This table collects calculated formation energy and mean nearest-neighbour distance for 10 crystals that contain niobium, obtained with PBE in VASP 6.6.1. The column for mean atomic mass is derived from the formula alone.

```
crystal      structure  formation energy (eV/atom)  mean atomic mass (u)  mean nearest-neighbour distance (Å)
ZrHf2NbO8         C222                       -3.24                  55.8                                 2.05
Na2TaNbO6        Fm-3m                       -2.59                  41.6                                 2.15
Zr3Ta2Nb2N7        R3m                       -1.29                  65.7                                 2.23
TaNb4N5         I4/mmm                       -0.98                  62.3                                 2.19
Rb2TaNbS6        Fm-3m                       -0.97                  63.7                                 2.65
Nb8N5             Cmmm                       -0.94                  62.6                                 2.18
NaLiNb2S6           R3                       -0.90                  40.8                                 2.38
NbReP             Pnma                       -0.55                 103.4                                 2.51
TaNb2AlCo8          Cm                       -0.27                  72.1                                 2.48
HfNbIn2Si2       P-3m1                        0.13                  92.9                                 2.76
```

Of all entries, HfNbIn2Si2 has the highest formation energy, 0.13 eV/atom, and ZrHf2NbO8 the lowest, -3.24 eV/atom. Where the mean nearest-neighbour distance is larger, the formation energy is usually higher too. Against this tendency, Zr3Ta2Nb2N7 combines a larger mean nearest-neighbour distance than Nb8N5 (2.23 Å against 2.18 Å) with a formation energy that is lower (-1.29 eV/atom against -0.94 eV/atom).